Here the density, maximum zone-centre phonon frequency without LO shift and minimum optical phonon frequency of 12 crystals that contain indium are shown. Each value was calculated in UPET, with PET-MAD-S 1.6 as the method.

| crystal | structure | density (g/cm³) | max. phonon at Γ, no LO shift (cm⁻¹) | min. optical phonon at Γ (cm⁻¹) |
|---|---|---|---|---|
| Ga2In4Sb3P3 | P3m1 | 5.2 | 343 | 26.0 |
| AlIn2Sb3 | P3m1 | 5.2 | 315 | 24.9 |
| AlInAg2Te4 | I-4 | 5.6 | 293 | 31.0 |
| GaIn3Sb2As2 | Cm | 5.6 | 236 | 40.2 |
| InCuTe2 | P3m1 | 6.0 | 195 | 31.5 |
| Ti4InSnC2 | P-6m2 | 6.2 | 592 | 64.5 |
| Ti3InN4 | Pm-3m | 6.3 | 614 | 143.4 |
| Y2GaIn2As | Amm2 | 6.6 | 174 | 43.6 |
| AlIn2Bi3 | P3m1 | 6.8 | 280 | 27.6 |
| InAuSe2 | P3m1 | 6.9 | 217 | 27.2 |
| Ba2TaInO6 | P4/mmm | 7.7 | 754 | −130.2 |
| InWO4 | Cmmm | 8.4 | 867 | 101.8 |

If the density and the maximum zone-centre phonon frequency without LO shift of the crystals are compared, no clear pattern is found. If only the 3 crystals that contain antimony are considered, a mean density of 5.3 g/cm³ is obtained, compared with 6.7 g/cm³ for the remaining crystals.

In the table of phonon frequencies, a negative value is used to stand for an imaginary frequency. Such a frequency indicates that the structure is not stable in this form.